We calculated the net spin moment per atom and density of states near the Fermi level of 6 crystals that contain carbon with rSCAN. The calculations were run in VASP 6.6.1, and the results are collected in the table below.

```
crystal            net moment per atom (μB)  DOS within 0.2 eV of the Fermi level (states/eV per atom)
GdNi2B2C (I4/mmm)                      1.20                                                       0.42
TaCrC2 (P4/mmm)                        0.62                                                       0.21
TaCrC2 (R-3m)                          0.58                                                       0.34
NbCrC2 (R-3m)                          0.55                                                       0.39
CrMoC2 (R-3m)                          0.50                                                       0.43
TiNb4C2N3 (P-6m2)                      0.02                                                       0.48
```

The net spin moment per atom and the density of states near the Fermi level tend to run in opposite directions here. Where the net spin moment per atom is larger, the density of states near the Fermi level is mostly lower. GdNi2B2C and TaCrC2 (R-3m) show an exception. The net spin moment per atom is larger for GdNi2B2C (1.20 μB, against 0.58 μB for TaCrC2 (R-3m)), yet the density of states near the Fermi level of GdNi2B2C is higher: 0.42 states/eV per atom against 0.34 states/eV per atom. Among these crystals the net spin moment per atom is largest for GdNi2B2C and smallest for TiNb4C2N3, with values of 1.20 μB and 0.02 μB.